### Crystals of space group C2/m: volume per atom and band gap

The table lists 13 crystals of space group C2/m with their volume per atom and band gap. We calculate all values with PBE+D3(BJ) in VASP.

| crystal | volume per atom (Å³) | band gap (eV) |
|---|---|---|
| As | 19.5 | 0.000 |
| TaTe2 | 25.2 | 0.000 |
| PtSn3Te8 | 28.5 | 0.000 |
| Hf2SnS6 | 22.1 | 0.686 |
| HfPt2SnS8 | 20.1 | 0.590 |
| TiNbS4 | 18.1 | 0.000 |
| Pt2Se3S | 19.3 | 0.000 |
| Zr2Sn3Se10 | 25.2 | 0.000 |
| Te | 31.4 | 0.000 |
| Cd2HgCl6 | 25.4 | 2.546 |
| ZrHf3S8 | 21.6 | 0.773 |
| TaCl4 | 24.5 | 1.075 |
| TiSn2Se6 | 23.9 | 0.000 |

- At the top of the volume per atom scale stands Te, with 31.4 Å³. At the bottom stands TiNbS4, with 18.1 Å³.
- In this table the band gap and the volume per atom show no clear relation.
- Group the crystals. Those that contain tellurium (3 of them) average 28.4 Å³ in volume per atom. The remaining ones average 22.0 Å³.

Expect the band gaps from PBE+D3(BJ) to be smaller than measured ones, as they usually are.